PBEsol calculations in VASP give the density of states near the Fermi level, work function and mean nearest-neighbour distance of the 11 films with (001) faces listed here.

```
crystal,crystal structure,film,DOS within 0.2 eV of the Fermi level (states/eV per atom),work function (eV),mean nearest-neighbour distance (Å)
HfTaNbSi6(001),–,"13 Å, Hf at the surface",0.58,3.57,2.58
NiSi(001),–,"11 Å, Ni at the surface",0.37,4.47,2.26
CoS2(001),Pa-3,10.8 Å,0.50,4.82,2.17
Hf3C2N(001),I4/mmm,20.6 Å,0.18,3.42,2.24
NbC(001),rock salt,17.8 Å,0.38,3.75,2.19
LuNi4As2(001),P4_2/mnm,9.3 Å,0.78,4.45,2.39
SrCaVO4(001),–,"13 Å, Ca at the surface",0.40,2.59,2.08
TaW2Mo(001),C2/c,6.8 Å,0.97,4.78,2.69
Pd(001),fcc,5.8 Å,2.24,5.25,2.71
Cu2Pt(001),I4/mmm,4.9 Å,0.49,4.45,2.57
MgMnGe(001),P4/nmm,6.4 Å,0.67,3.56,2.57
```

In most cases, the crystals with the larger mean nearest-neighbour distance also have the higher density of states near the Fermi level. Exceptions exist. For NiSi(001), the mean nearest-neighbour distance is 2.26 Å and the density of states near the Fermi level 0.37 states/eV per atom, for CoS2(001) they are 2.17 Å and 0.50 states/eV per atom, so the mean nearest-neighbour distance of NiSi(001) is larger while its density of states near the Fermi level is lower.

One more counterexample is given by Hf3C2N(001) and SrCaVO4(001). The mean nearest-neighbour distance of Hf3C2N(001), 2.24 Å, is larger than the 2.08 Å of SrCaVO4(001), yet the density of states near the Fermi level of Hf3C2N(001), 0.18 states/eV per atom, is lower than the 0.40 states/eV per atom of SrCaVO4(001). Pd(001) has the highest density of states near the Fermi level, 2.24 states/eV per atom, and Hf3C2N(001) the lowest, 0.18 states/eV per atom. Similar mean nearest-neighbour distance does not mean similar density of states near the Fermi level: TaW2Mo(001) and Pd(001) have 2.69 Å and 2.71 Å, but 0.97 states/eV per atom and 2.24 states/eV per atom.